# Calculated maximum gap near the Fermi level and maximum atomic spin moment for point defects in crystals that contain oxygen

For 10 point defects in crystals that contain oxygen, we calculated the maximum gap near the Fermi level and maximum atomic spin moment with rSCAN in VASP, and the results are gathered in the table below. We take the crystal structures as relaxed earlier with PBE.

| crystal | crystal structure | defect | max. gap near the Fermi level (eV) | max. spin moment of an atom (μB) |
|---|---|---|---|---|
| LiNbO3 | R3c | Nb vacancy, cell of 39 atoms | 1.8 | 0.882 |
| CsBe2BO3F2 | R32 | B vacancy, cell of 35 atoms | 4.6 | 0.755 |
| HfSi3O8 | P2/m | 6.25% N | 0.9 | 0.517 |
| Si3GeO8 | Cmmm | Si vacancy (site 1 of 2), cell of 23 atoms | 3.9 | 0.477 |
| Al2Ga2SnO8 | C2/m | 6.25% P | 1.3 | 0.378 |
| Cs2BiSbO4 | C2 | 6.25% N | 1.7 | 0.354 |
| Al2SnPbO6 | R3 | 8.33% P | 0.6 | 0.318 |
| SiO2 | C222_1 | 25% Ga | 5.1 | 0.304 |
| NaLiO | P6_3/mmc | Na vacancy, cell of 23 atoms | 3.5 | 0.176 |
| KSbO3 | R-3 | Sn-doped, cell of 40 atoms | 2.9 | 0.123 |

The maximum gap near the Fermi level ranges from 0.6 eV for Al2SnPbO6 with 8.33% P up to 5.1 eV for SiO2 with 25% Ga. We find no clear connection between the maximum gap near the Fermi level and the maximum atomic spin moment in these crystals.